Values of volumes per atom for 10 crystals that contain antimony. They were calculated in CP2K with PBE+D3(BJ). The mean atomic mass is given for reference. It follows directly from the formula.

| crystal | mean atomic mass (u) | volume per atom (Å³) |
|---|---|---|
| In2SbP (P-4m2) | 95.59 | 30.35 |
| Na3SbO4 (I-43m) | 31.84 | 13.54 |
| Ga2InSb3 (I-4m2) | 103.26 | 31.26 |
| In2BiSb (R3m) | 140.09 | 36.98 |
| AlSb (zinc blende) | 74.37 | 29.21 |
| Sb2TeSI2 (Pmn2_1) | 109.50 | 32.20 |
| Bi2Sb2Se3S3 (R3m) | 99.46 | 25.94 |
| Na3SbSe4 (I-43m) | 63.33 | 25.37 |
| GaIn2Sb2P (Imm2) | 95.64 | 29.71 |
| Bi4Sb4TeSe5S6 (Pm) | 101.89 | 26.37 |

There is a tendency here. Crystals with a higher mean atomic mass usually have a larger volume per atom. An example that breaks the trend is Bi4Sb4TeSe5S6, whose mean atomic mass of 101.89 u is higher than the 95.59 u of In2SbP, but whose volume per atom of 26.37 Å³ is smaller than the 30.35 Å³ of In2SbP. Bi2Sb2Se3S3 against AlSb is likewise an exception. Mean atomic mass: 99.46 u for Bi2Sb2Se3S3, 74.37 u for AlSb. Volume per atom: 25.94 Å³ for Bi2Sb2Se3S3, 29.21 Å³ for AlSb. So Bi2Sb2Se3S3 has the higher mean atomic mass but the smaller volume per atom. For volume per atom, the top value is 36.98 Å³, for In2BiSb. The bottom value is 13.54 Å³, for Na3SbO4.